# Computed outward shift of the neighbours and maximum shift of a host atom of nitrogen vacancies

The values of outward shift of the neighbours and maximum shift of a host atom below were calculated, not measured. They cover 10 nitrogen vacancies and were obtained with LDA in VASP.

```
crystal   crystal structure                                                                              defect  mean outward shift of neighbours (Å)  max. shift of a host atom (Å)
TaNbN2                P-6m2                                                         N vacancy, cell of 35 atoms                                 0.009                          0.013
HfNbN2                P-3m1                                          N vacancy (next to 6 Hf), cell of 31 atoms                                 0.019                          0.019
HfWN                   P31m                                           N vacancy (site 1 of 2), cell of 26 atoms                                 0.004                          0.030
AlN                wurtzite                                                         N vacancy, cell of 35 atoms                                -0.025                          0.036
Sc2AlN3                C2/m                                          N vacancy (next to 6 Sc), cell of 35 atoms                                 0.059                          0.065
HfTiN2               P4/mmm                                 N vacancy (next to 4 Hf and 2 Ti), cell of 31 atoms                                 0.042                          0.073
Ga7InN8                P3m1                                           N vacancy (site 7 of 8), cell of 47 atoms                                -0.068                          0.104
MgGeN2               Pna2_1                                           N vacancy (site 1 of 2), cell of 31 atoms                                -0.021                          0.113
AlGaPN                 P3m1  N vacancy (next to 4 Al), −1% biaxial strain in the (0001) plane, cell of 31 atoms                                 0.012                          0.225
GaB2AsN2                 Cm                                           N vacancy (4-fold site), cell of 35 atoms                                 0.298                          0.365
```

- The maximum shift of a host atom ranges from 0.013 Å for the N vacancy in TaNbN2 to 0.365 Å for the N vacancy in GaB2AsN2.
- Between the maximum shift of a host atom and the outward shift of the neighbours, this table shows no clear connection.
- For the 3 crystals that contain gallium, the mean maximum shift of a host atom is 0.231 Å. For the rest it is 0.050 Å.